Density, maximum zone-centre phonon frequency without LO shift, minimum optical phonon frequency and mean nearest-neighbour distance of crystals that contain molybdenum

All values in this table were calculated with PET-MAD-S 1.6, using UPET 0.3.1. It covers the density, maximum zone-centre phonon frequency without LO shift, minimum optical phonon frequency and mean nearest-neighbour distance of 9 crystals that contain molybdenum.

| crystal | structure | density (g/cm³) | max. phonon at Γ, no LO shift (cm⁻¹) | min. optical phonon at Γ (cm⁻¹) | mean nearest-neighbour distance (Å) |
|---|---|---|---|---|---|
| MoSe3O12 | P4mm | 3.917 | 1035.1 | -276.57 | 1.69 |
| PdMoS4 | Imma | 4.757 | 370.7 | -200.45 | 2.41 |
| TiVMoSi6 | P2 | 5.116 | 423.3 | 184.26 | 2.50 |
| HfMoH2O6 | R-3 | 6.886 | 1310.4 | -1519.61 | 1.56 |
| In2MoB2 | Imm2 | 7.406 | 792.2 | 78.50 | 2.10 |
| WMoAs2P2 | Cm | 8.477 | 389.9 | 147.69 | 2.37 |
| V3W2MoSi3 | I4mm | 9.329 | 378.3 | 72.59 | 2.61 |
| WMoN2 | Pnnm | 12.802 | 632.3 | -233.16 | 2.17 |
| W2Mo | I4/mmm | 16.158 | 233.8 | 135.01 | 2.74 |

As a rule, where the minimum optical phonon frequency was higher, the mean nearest-neighbour distance was larger too. WMoAs2P2 and V3W2MoSi3 went against this trend. WMoAs2P2 had the higher minimum optical phonon frequency of the two (147.69 cm⁻¹ against 72.59 cm⁻¹), yet its mean nearest-neighbour distance was smaller: 2.37 Å against 2.61 Å. TiVMoSi6 came out with the highest minimum optical phonon frequency, 184.26 cm⁻¹. At the other end, HfMoH2O6 gave -1519.61 cm⁻¹.

The phonon frequencies were tabulated with imaginary values listed as negative numbers. Where a negative frequency appeared, the structure was judged not to be stable in this form.